Results for point defects in crystals that contain zirconium: outward shift of the neighbours and maximum shift of a host atom

The table below covers 11 point defects in crystals that contain zirconium. Its columns give the outward shift of the neighbours and maximum shift of a host atom. None of these values was measured. They come from PBEsol calculations in Quantum ESPRESSO.

```
crystal     crystal structure                                               defect  mean outward shift of neighbours (Å)  max. shift of a host atom (Å)
ZrHfAl4C5                 R3m            C vacancy (site 1 of 5), cell of 32 atoms                                  0.14                          0.159
Zr2HfN3                I4/mmm  N vacancy (next to 1 Hf and 5 Zr), cell of 29 atoms                                  0.05                          0.082
ZrHfN2                 P4/mmm                  Hf-on-Zr antisite, cell of 32 atoms                                 -0.03                          0.034
ZrTiN2                   R-3m                          N vacancy, cell of 27 atoms                                  0.09                          0.121
ZrHfCN                    R3m                          N vacancy, cell of 27 atoms                                  0.06                          0.067
Zr2SeC                   R-3m                   Se-on-C antisite, cell of 28 atoms                                  0.24                          0.250
Zr2Ti2CN3                 R3m           Ti vacancy (next to 6 N), cell of 31 atoms                                  0.10                          0.113
Zr3HfC3N                  R3m    Hf-on-Zr antisite (site 1 of 3), cell of 32 atoms                                 -0.01                          0.013
Zr2Hf2C3                  R3m            C vacancy (site 3 of 3), cell of 27 atoms                                  0.07                          0.107
ZrTi2N3                 P-3m1           N vacancy (next to 6 Ti), cell of 23 atoms                                  0.07                          0.073
ZrTi2Pb3O9               P4mm           Pb vacancy (site 3 of 3), cell of 29 atoms                                  0.05                          0.124
```

Crystals with a larger maximum shift of a host atom tend to have a larger outward shift of the neighbours as well. The tendency does not always hold. For the Pb vacancy in ZrTi2Pb3O9 the maximum shift of a host atom is 0.124 Å, for the C vacancy in Zr2Hf2C3 it is 0.107 Å. The outward shift of the neighbours of the Pb vacancy in ZrTi2Pb3O9 is 0.05 Å, which is smaller than the 0.07 Å of the C vacancy in Zr2Hf2C3. The maximum shift of a host atom spans a range from 0.013 Å for the Hf-on-Zr antisite in Zr3HfC3N to 0.250 Å for the Se-on-C antisite in Zr2SeC.